Computed formation energy, mean nearest-neighbour distance and density of states near the Fermi level of crystals that contain phosphorus

The formation energy, mean nearest-neighbour distance and density of states near the Fermi level shown here for 9 crystals that contain phosphorus were obtained by calculation, with LDA as the method and SIESTA as the program.

| crystal | formation energy (eV/atom) | mean nearest-neighbour distance (Å) | DOS within 0.2 eV of the Fermi level (states/eV per atom) |
|---|---|---|---|
| Ru2P (antifluorite) | −0.32 | 2.37 | 1.22 |
| TlP (CsCl type) | 0.51 | 3.03 | 0.61 |
| SnBi2P2I2 (R3m) | −0.13 | 2.93 | 0.57 |
| Ti2Pb2P3F3 (Pmmm) | −1.51 | 2.31 | 0.50 |
| TaNbP2 (Pmm2) | −1.07 | 2.50 | 0.20 |
| In2PN (P3m1) | −0.10 | 2.26 | 0.12 |
| CdSnAsP (R3m) | −0.03 | 2.52 | 0.08 |
| AlB4PN4 (R3m) | −1.15 | 1.62 | 0.05 |
| In2SbP (R3m) | −0.09 | 2.61 | 0.05 |

No crystal in the table exceeds TlP in formation energy, which reaches 0.51 eV/atom there, and none falls below Ti2Pb2P3F3, at −1.51 eV/atom. There is a tendency here: where the mean nearest-neighbour distance is larger, the formation energy is mostly higher as well. TaNbP2 does not fit this tendency: its mean nearest-neighbour distance is larger than that of In2PN (2.50 Å against 2.26 Å), yet its formation energy is lower (−1.07 eV/atom against −0.10 eV/atom). A second exception concerns SnBi2P2I2 and CdSnAsP. SnBi2P2I2 has the larger mean nearest-neighbour distance, 2.93 Å against 2.52 Å, yet its formation energy is lower than that of CdSnAsP, −0.13 eV/atom against −0.03 eV/atom. A close match in mean nearest-neighbour distance does not guarantee one in formation energy. TaNbP2 and CdSnAsP, at 2.50 Å and 2.52 Å, have formation energies of −1.07 eV/atom and −0.03 eV/atom.